Calculated formation energies for crystals of space group Imm2

The table below lists the formation energies of 13 crystals of space group Imm2, calculated with PBEsol in Quantum ESPRESSO. The mean atomic mass needs no calculation of this kind, since it follows from the formula of each crystal.

```json
[
  {"crystal": "Al3Ga2Sb5", "formation energy (eV/atom)": -0.12, "mean atomic mass (u)": 83},
  {"crystal": "Si9Sn5", "formation energy (eV/atom)": 0.13, "mean atomic mass (u)": 60},
  {"crystal": "Si3SnO8", "formation energy (eV/atom)": -2.41, "mean atomic mass (u)": 28},
  {"crystal": "Si5Ge4C", "formation energy (eV/atom)": 0.13, "mean atomic mass (u)": 44},
  {"crystal": "Ga2InSb2As", "formation energy (eV/atom)": -0.13, "mean atomic mass (u)": 95},
  {"crystal": "AlGaIn3P5", "formation energy (eV/atom)": -0.30, "mean atomic mass (u)": 60},
  {"crystal": "Al2WB2", "formation energy (eV/atom)": 0.12, "mean atomic mass (u)": 52},
  {"crystal": "AlIn2SbAs2", "formation energy (eV/atom)": -0.18, "mean atomic mass (u)": 88},
  {"crystal": "Nb3CrN4", "formation energy (eV/atom)": -1.13, "mean atomic mass (u)": 48},
  {"crystal": "Si3Ge2", "formation energy (eV/atom)": 0.01, "mean atomic mass (u)": 46},
  {"crystal": "NiPtMo", "formation energy (eV/atom)": -0.27, "mean atomic mass (u)": 117},
  {"crystal": "CaMg3CdO5", "formation energy (eV/atom)": -2.40, "mean atomic mass (u)": 31},
  {"crystal": "HfNbVN3", "formation energy (eV/atom)": -1.43, "mean atomic mass (u)": 61}
]
```

Comparing the formation energy with the mean atomic mass, there is no clear relation between them for this set of crystals.